The distance to the site's neighbours, substitution energy and change in volume per atom of point defects in crystals that contain hafnium

Below are 12 point defects in crystals that contain hafnium with their distance to the site's neighbours, substitution energy and change in volume per atom, each calculated with PBEsol using VASP.

| crystal | crystal structure | defect | mean distance to neighbours (Å) | substitution energy (eV) | change in volume (%) |
|---|---|---|---|---|---|
| HfNbCN | P-6m2 | O-doped, cell of 32 atoms | 2.267 | -3.054 | -0.33 |
| Zr2Hf2N3 | R3m | O-doped, cell of 28 atoms | 2.289 | -1.300 | -0.01 |
| Hf2MoSiC4 | P3m1 | Ti-doped, cell of 32 atoms | 2.003 | -0.094 | -2.26 |
| HfNbC2 | P-6m2 | P-doped, cell of 36 atoms | 2.454 | 0.443 | 2.52 |
| HfTi3O8 | Immm | Ta-doped, cell of 36 atoms | 1.986 | 0.822 | 1.31 |
| HfMoCN | P-6 | Ru-doped, cell of 36 atoms | 2.139 | 1.948 | -0.28 |
| Hf2Ge | I4/mcm | In-doped, cell of 24 atoms | 2.835 | 2.139 | 1.94 |
| Zr3Hf2NbN6 | P2/m | S-doped, cell of 24 atoms | 2.458 | 2.542 | 3.94 |
| ZrHf2SnO8 | Pmmm | La-doped, cell of 24 atoms | 2.298 | 3.965 | 4.65 |
| Hf4CN3 | Pm-3m | Ge-doped, cell of 32 atoms | 2.431 | 4.593 | 3.68 |
| Zr2HfN3 | P-3m1 | Pb-doped, cell of 24 atoms | 2.453 | 6.960 | 3.51 |
| Ba2ZrHfO6 | P4/mmm | As-doped, cell of 30 atoms | 2.544 | 7.755 | 4.85 |

The change in volume per atom and the substitution energy tend to move in the same direction here, so crystals with a larger change in volume per atom generally have a higher substitution energy. Compare P-doped HfNbC2 and Ru-doped HfMoCN. The change in volume per atom is larger for P-doped HfNbC2 (2.52 % against -0.28 %), but the substitution energy of P-doped HfNbC2 is lower (0.443 eV against 1.948 eV), contrary to the trend.

Crystals that contain zirconium, 5 in this table, average 3.984 eV in substitution energy, while the others average 0.971 eV. The substitution energy is highest for As-doped Ba2ZrHfO6, with 7.755 eV, and lowest for O-doped HfNbCN, with -3.054 eV. For the defect energies, the defects are neutral and atoms are exchanged with the pure elements.